Survey of formation energy and effective hole mass across crystals that contain tellurium

The table below gives the formation energy and effective hole mass of 10 crystals that contain tellurium, calculated with PBEsol in GPAW. The mean atomic mass is not a calculated result but follows directly from the chemical formula.

```json
[
  {"crystal": "CdTe (wurtzite)", "formation energy (eV/atom)": -0.378, "mean atomic mass (u)": 120.00, "hole mass (mₑ)": 0.17},
  {"crystal": "RbGa4Tl3Te4Se4 (C222)", "formation energy (eV/atom)": -0.509, "mean atomic mass (u)": 112.74, "hole mass (mₑ)": 0.45},
  {"crystal": "Zn3Cd3Te5S (Cm)", "formation energy (eV/atom)": -0.412, "mean atomic mass (u)": 100.29, "hole mass (mₑ)": 0.19},
  {"crystal": "Rb3Ga4TlTe4Se4 (C222)", "formation energy (eV/atom)": -0.693, "mean atomic mass (u)": 97.87, "hole mass (mₑ)": 0.67},
  {"crystal": "ZnTe (zinc blende)", "formation energy (eV/atom)": -0.403, "mean atomic mass (u)": 96.49, "hole mass (mₑ)": 0.18},
  {"crystal": "Zr2Hf2TeSe3S4 (P1)", "formation energy (eV/atom)": -1.005, "mean atomic mass (u)": 86.02, "hole mass (mₑ)": 1.71},
  {"crystal": "Zn2TeSe (P2)", "formation energy (eV/atom)": -0.380, "mean atomic mass (u)": 84.33, "hole mass (mₑ)": 0.12},
  {"crystal": "Zn7CdTe4Se2S2 (Pm)", "formation energy (eV/atom)": -0.507, "mean atomic mass (u)": 81.41, "hole mass (mₑ)": 0.19},
  {"crystal": "PbTeO3 (P2_1/m)", "formation energy (eV/atom)": -1.146, "mean atomic mass (u)": 76.56, "hole mass (mₑ)": 1.26},
  {"crystal": "Mg4Te2SeS (Cm)", "formation energy (eV/atom)": -1.028, "mean atomic mass (u)": 57.93, "hole mass (mₑ)": 0.53}
]
```

There is a general tendency for the effective hole mass to be smaller where the formation energy is higher, although the pattern is not strict. An exception is CdTe compared with Zn2TeSe: although the formation energy of CdTe is higher (−0.378 eV/atom against −0.380 eV/atom), its effective hole mass is larger (0.17 mₑ against 0.12 mₑ). In terms of effective hole mass, Zr2Hf2TeSe3S4 (1.71 mₑ) and Zn2TeSe (0.12 mₑ) mark the two ends of the range.